# Table of lattice parameter a and band gap for crystals of space group P1 that contain tungsten

Calculations with PBEsol in VASP gave lattice parameter a and band gap for 15 crystals of space group P1 that contain tungsten. The table collects the results.

```
crystal	a (Å)	band gap (eV)
Mg2WMoH4O10	5.6636	4.2
Al4In2WO12	5.7217	2.9
AlIn5WO12	6.0108	2.3
Zn5CdW2N8	5.3811	2.2
ZnCd5W2N8	5.6761	1.3
CrWMo2O12	3.9277	1.2
ZrHfW2N4O4	5.0126	0.9
TaNb2W3	5.5560	0.0
ZrW3O8	4.7521	0.0
ReWMo2As4P4	5.9225	0.0
HfTiW2O8	4.9331	0.0
WMoS3O	6.0084	0.0
Ta2NbW3C5	5.3330	0.0
Zr3WO8	5.0706	0.0
HfW3Se8	5.8746	0.0
```

Of the crystals in the table, AlIn5WO12 has the largest lattice parameter a, at 6.0108 Å. The smallest lattice parameter a belongs to CrWMo2O12, at 3.9277 Å. Sorting the table by the lattice parameter a does not bring the band gaps into any clear order.

Not every crystal listed here is known to be makeable. Some exist only as calculated structures.